Results for films that contain tellurium: minimum direct gap and ionisation energy

Here are the minimum direct gap and ionisation energy of 12 films that contain tellurium. None of these values is taken from experiment: each comes from my own PBEsol calculation in GPAW 26.7.0 with local orbitals. The geometries come from a prior relaxation with r2SCAN.

```
crystal            crystal structure    film  minimum direct gap (eV)  ionisation energy (eV)
SnPbTe2(110)                  P4/mmm   9.5 Å                     0.40                     4.2
PbTe(010)                  NiAs type  15.5 Å                     0.41                     4.6
GeSn2Te2Se(11-20)               P3m1   8.5 Å                     0.95                     4.7
Ge2BiSbTe5(010)                   Cm  12.1 Å                     0.69                     4.5
RbInTe2(101)                  I4/mcm  11.3 Å                     1.45                     4.6
Zn5Te4Se(010)                     Cm   8.5 Å                     1.84                     5.3
ZnCd2Te2Se(010)                 Imm2   6.6 Å                     1.17                     5.2
ZnHgTeSe(11-20)                 P3m1   6.5 Å                     1.39                     5.5
YTeCl(11-20)                  P6_3mc   8.5 Å                     1.88                     5.3
Sc2GeTe4(100)                  I-4m2   5.8 Å                     1.23                     5.0
Ge6TeSe5(010)                     Cm  11.9 Å                     1.07                     4.9
HgCdTe2(11-20)                  P3m1   4.6 Å                     2.08                     5.3
```

In this table HgCdTe2(11-20) has the largest minimum direct gap, 2.08 eV, and SnPbTe2(110) the smallest, 0.40 eV. Crystals with a higher ionisation energy mostly have a larger minimum direct gap as well. Not every pair follows this. For ZnCd2Te2Se(010) the ionisation energy is 5.2 eV and for RbInTe2(101) it is 4.6 eV, so ZnCd2Te2Se(010) has the higher ionisation energy, yet the minimum direct gap of ZnCd2Te2Se(010), 1.17 eV, is smaller than that of RbInTe2(101), 1.45 eV.